**Computed density of states near the Fermi level and Fermi velocity of crystals that contain gold**

For 6 crystals that contain gold, the table gives the density of states near the Fermi level and Fermi velocity that the unnamed code yields at the r2SCAN+SOC level. We take the crystal structures as relaxed with r2SCAN and do not relax them again.

```
crystal,DOS within 0.2 eV of the Fermi level (states/eV per atom),mean Fermi velocity (×10⁵ m/s)
ThAu (Cmcm),1.001,3.21
AgAuSn (R3m),0.311,9.18
AuPd2Sn (P-6m2),0.309,6.87
Li2GaAu (F-43m),0.283,10.48
Ag2AuSn (P-6m2),0.282,11.71
AgAu3 (I4/mmm),0.269,12.18
```

Where the Fermi velocity is higher, the density of states near the Fermi level is usually lower. AgAuSn and AuPd2Sn run against this tendency: AgAuSn has the higher Fermi velocity of the two (9.18 ×10⁵ m/s against 6.87 ×10⁵ m/s), yet its density of states near the Fermi level, 0.311 states/eV per atom, is higher than that of AuPd2Sn, 0.309 states/eV per atom. At 1.001 states/eV per atom, the density of states near the Fermi level of ThAu exceeds that of every other crystal here, and at 0.269 states/eV per atom, the density of states near the Fermi level of AgAu3 falls below all the rest. The 3 crystals that contain silver have a mean density of states near the Fermi level of 0.287 states/eV per atom, the others one of 0.531 states/eV per atom.